Computed density of states near the Fermi level and Fermi velocity of crystals that contain iridium

Each row is one of 17 crystals that contain iridium. The columns hold density of states near the Fermi level and Fermi velocity. The values come from PBE calculations run in VASP. Geometries were taken from a PBEsol relaxation done beforehand.

```
crystal,structure,DOS within 0.2 eV of the Fermi level (states/eV per atom),mean Fermi velocity (×10⁵ m/s)
AlCo2Ir,Immm,1.02,2.38
NiCu2Ir,Cm,1.07,2.38
TiCoIr2,P4mm,1.04,2.41
Co2NiIr,P3m1,1.28,2.56
CuIr,WC type,1.16,3.02
PtIr,Pmmn,1.11,3.98
CoRhIr2,C2/m,1.13,3.98
ScIr3,Cu3Au type,1.01,4.04
PtRhIr2,P4/mmm,1.20,4.27
IrWGe2,Heusler,0.57,4.96
IrRuSiGe,P4mm,0.47,5.02
IrRu,P-3m1,0.85,5.38
NiIrSi2,Pmm2,0.28,5.44
RhIr3,I4/mmm,1.00,5.59
AlCuIr,P3m1,0.44,5.66
IrRu,P4/mmm,0.89,7.06
IrRu,R-3m,0.90,7.08
```

The mean Fermi velocity is 6.13 ×10⁵ m/s for the 4 crystals that contain ruthenium. For the remaining crystals it is 3.90 ×10⁵ m/s. A higher density of states near the Fermi level tends to go with a lower Fermi velocity. PtRhIr2 and AlCo2Ir are one exception to this. The density of states near the Fermi level of PtRhIr2 is higher (1.20 states/eV per atom against 1.02 states/eV per atom). Its Fermi velocity is higher (4.27 ×10⁵ m/s against 2.38 ×10⁵ m/s). The tendency also fails for RhIr3 and IrWGe2. RhIr3 has the higher density of states near the Fermi level of the two, with 1.00 states/eV per atom compared to 0.57 states/eV per atom. Its Fermi velocity of 5.59 ×10⁵ m/s is nevertheless higher than the 4.96 ×10⁵ m/s of IrWGe2.